**Films with (010) faces that contain antimony: mean nearest-neighbour distance and surface energy**

Below are the calculated mean nearest-neighbour distance and surface energy of 15 films with (010) faces that contain antimony. All values were obtained with PET-OMat-S in UPET.

```
crystal,crystal structure,film,mean nearest-neighbour distance (Å),surface energy (J/m²)
Al2Ni3Sb2(010),Cm,3.9 Å,2.44,1.098
FeSb2(010),Pnnm,9.8 Å,2.56,0.872
WSbP(010),Cmc2_1,12.1 Å,2.49,0.854
NiSb2(010),Pnnm,6.3 Å,2.53,0.740
Al5SbAs2P2(010),Imm2,6.0 Å,2.44,0.729
Al3Sb2As(010),Imm2,6.4 Å,2.56,0.574
Al5GaSb6(010),Cm,19.8 Å,2.69,0.543
Al2InSb3(010),Imm2,13.3 Å,2.71,0.519
CaSb2(010),P2_1/m,10.7 Å,3.04,0.514
AlGa2Sb3(010),Imm2,13.0 Å,2.68,0.445
AlGaIn2Sb4(010),Cm,6.8 Å,2.74,0.418
In5Sb2AsP2(010),Cm,8.7 Å,2.64,0.407
KSb2(010),C2/m,8.4 Å,3.10,0.275
Sb4Te5Se(010),Cm,8.5 Å,2.77,0.182
GaAlSb2(010),Cm,5.6 Å,2.85,0.166
```

Of the crystals listed, Al2Ni3Sb2(010) has the highest surface energy (1.098 J/m²) and GaAlSb2(010) the lowest surface energy (0.166 J/m²). Crystals with a higher surface energy tend to have a smaller mean nearest-neighbour distance. FeSb2(010) and Al5SbAs2P2(010) run against this tendency: FeSb2(010) has the higher surface energy (0.872 J/m² against 0.729 J/m²), yet its mean nearest-neighbour distance is larger (2.56 Å against 2.44 Å). Al2InSb3(010) and In5Sb2AsP2(010) form a further exception: Al2InSb3(010) has the higher surface energy (0.519 J/m² against 0.407 J/m²), yet its mean nearest-neighbour distance is larger than that of In5Sb2AsP2(010) (2.71 Å against 2.64 Å).